The table below lists the Fermi velocity and density of states at the Fermi level of 6 crystals of three elements, all calculated with LDA in VASP. The structures used here had been relaxed beforehand with a different method, PBEsol.

```
crystal  structure  mean Fermi velocity (×10⁵ m/s)  DOS at the Fermi level (states/eV per atom)
MgCuO2        R-3m                             1.3                                        0.911
MgCoO2        R-3m                             1.4                                        0.719
MgFeO2        R-3m                             2.5                                        0.450
TiCrSe2      P-3m1                             2.8                                        0.908
MgCrO2        R-3m                             3.1                                        0.394
TaMoC2        R-3m                             6.2                                        0.435
```

There is a general tendency for the Fermi velocity to be lower in crystals whose density of states at the Fermi level is higher. Counterexample: TiCrSe2, density of states at the Fermi level 0.908 states/eV per atom, Fermi velocity 2.8 ×10⁵ m/s, against MgCoO2, density of states at the Fermi level 0.719 states/eV per atom, Fermi velocity 1.4 ×10⁵ m/s. The density of states at the Fermi level is higher for TiCrSe2, the Fermi velocity higher. The highest Fermi velocity in the table belongs to TaMoC2 (6.2 ×10⁵ m/s). The lowest Fermi velocity belongs to MgCuO2 (1.3 ×10⁵ m/s).